### A comparison of volume per atom and band gap across crystals that contain lithium

Calculations with PBE in VASP provide the volume per atom and band gap of 7 crystals that contain lithium, which are set out in the table below. The mean atomic mass requires no calculation, since it is fixed by the chemical formula alone.

```json
[
  {"crystal": "NaLiSc2O4", "structure": "C2/m", "volume per atom (Å³)": 11.294, "mean atomic mass (u)": 22.98, "band gap (eV)": 3.979},
  {"crystal": "LiAgF2", "structure": "Pmn2_1", "volume per atom (Å³)": 13.532, "mean atomic mass (u)": 38.20, "band gap (eV)": 1.240},
  {"crystal": "Li3Sb", "structure": "Fm-3m", "volume per atom (Å³)": 17.569, "mean atomic mass (u)": 35.65, "band gap (eV)": 0.707},
  {"crystal": "LiY3Hg2Pd2", "structure": "R-3m", "volume per atom (Å³)": 24.851, "mean atomic mass (u)": 110.96, "band gap (eV)": 0.000},
  {"crystal": "LiAg2AsO4", "structure": "I-42m", "volume per atom (Å³)": 13.826, "mean atomic mass (u)": 45.20, "band gap (eV)": 0.000},
  {"crystal": "Li5Sn7", "structure": "I4mm", "volume per atom (Å³)": 22.810, "mean atomic mass (u)": 72.14, "band gap (eV)": 0.000},
  {"crystal": "Li2ErIn", "structure": "Heusler", "volume per atom (Å³)": 21.148, "mean atomic mass (u)": 73.99, "band gap (eV)": 0.000}
]
```

In most cases, a crystal whose mean atomic mass is higher than that of another also has the larger volume per atom of the two, though some pairs depart from this pattern. An exception can be seen in LiAgF2 compared with Li3Sb, since LiAgF2 has a higher mean atomic mass (38.20 u as opposed to 35.65 u) but a smaller volume per atom (13.532 Å³ as opposed to 17.569 Å³). Of all the crystals listed, LiY3Hg2Pd2 shows the largest volume per atom (24.851 Å³), while the smallest volume per atom belongs to NaLiSc2O4 (11.294 Å³).